Electron affinity, ionisation energy and band gap across films that contain selenium

For 11 films that contain selenium, we calculated the electron affinity, ionisation energy and band gap. The calculations used PBEsol and were carried out in VASP. The geometries used here were relaxed in advance with PBE.

| crystal | crystal structure | film | electron affinity (eV) | ionisation energy (eV) | band gap (eV) |
|---|---|---|---|---|---|
| AlAgSe2(110) | I-42d | 4.3 Å | 3.615 | 6.18 | 2.56 |
| LiGaSe2(11-20) | R3m | 4.1 Å | 3.748 | 6.30 | 2.55 |
| ZnCd2Se3(100) | I-4m2 | 4.3 Å | 3.829 | 5.74 | 1.92 |
| HgSe(10-10) | P3_221 | 12.4 Å | 4.465 | 5.74 | 1.27 |
| BeCd2Se2S(010) | Imm2 | 18.4 Å | 4.275 | 5.46 | 1.18 |
| Pb3TeSe2(100) | Immm | 12.8 Å | 3.674 | 4.65 | 0.97 |
| CdSe(10-10) | wurtzite | 15.2 Å | 4.779 | 5.73 | 0.95 |
| GeSn2Te2Se(11-20) | P3m1 | 4.3 Å | 3.921 | 4.82 | 0.90 |
| Sb4Te3Se3(110) | C2/m | 7.0 Å | 4.244 | 5.05 | 0.80 |
| ZnHg4Se5(11-20) | R3m | 8.7 Å | 4.775 | 5.49 | 0.71 |
| Ti3Se2O4(001) | – | 7 Å, Se at the surface | 5.595 | 6.20 | 0.61 |

In most cases, the crystals with the larger band gap show the smaller electron affinity. HgSe(10-10) and GeSn2Te2Se(11-20) go against this tendency. HgSe(10-10) has the larger band gap, 1.27 eV against 0.90 eV. Yet its electron affinity is larger, 4.465 eV against 3.921 eV. One more pair runs against the pattern, ZnCd2Se3(100) and Pb3TeSe2(100). Of the two, ZnCd2Se3(100) has the larger band gap, 1.92 eV against 0.97 eV. Its electron affinity is still larger, at 3.829 eV compared with 3.674 eV for Pb3TeSe2(100). At the top of the band gap scale sits AlAgSe2(110), with 2.56 eV. At the bottom sits Ti3Se2O4(001), with 0.61 eV.